## Calculated mean nearest-neighbour distance and band gap of crystals of space group P-4m2

The table below gives the calculated mean nearest-neighbour distance and band gap of 10 crystals of space group P-4m2, obtained with PBEsol in VASP.

```
crystal        mean nearest-neighbour distance (Å)  band gap (eV)
Mg2CdAsP                                    2.6426            0.0
TiSi3C4                                     1.9068            1.0
Ti2MnAl2FePt2                               2.5913            0.0
Mn2AgAuAs2                                  2.5392            0.0
TiGeO4                                      1.8529            2.0
ZrTiCo2As2                                  2.4398            1.1
GaIn3As2P2                                  2.5232            0.2
Mg2CdAs2                                    2.6874            0.0
Si2GeSn                                     2.4684            0.2
Hf3SiO8                                     1.9732            1.9
```

ZrTiCo2As2 and Si2GeSn are close in mean nearest-neighbour distance, 2.4398 Å against 2.4684 Å, but not in band gap, 1.1 eV against 0.2 eV. In most cases a crystal with a larger mean nearest-neighbour distance has a smaller band gap. Compare ZrTiCo2As2 and TiSi3C4: 2.4398 Å against 1.9068 Å for the mean nearest-neighbour distance, but 1.1 eV against 1.0 eV for the band gap, so the band gap of ZrTiCo2As2 is larger despite its larger mean nearest-neighbour distance. Averaged over the 5 crystals that contain arsenic, the band gap is 0.3 eV. For the others it is 1.0 eV.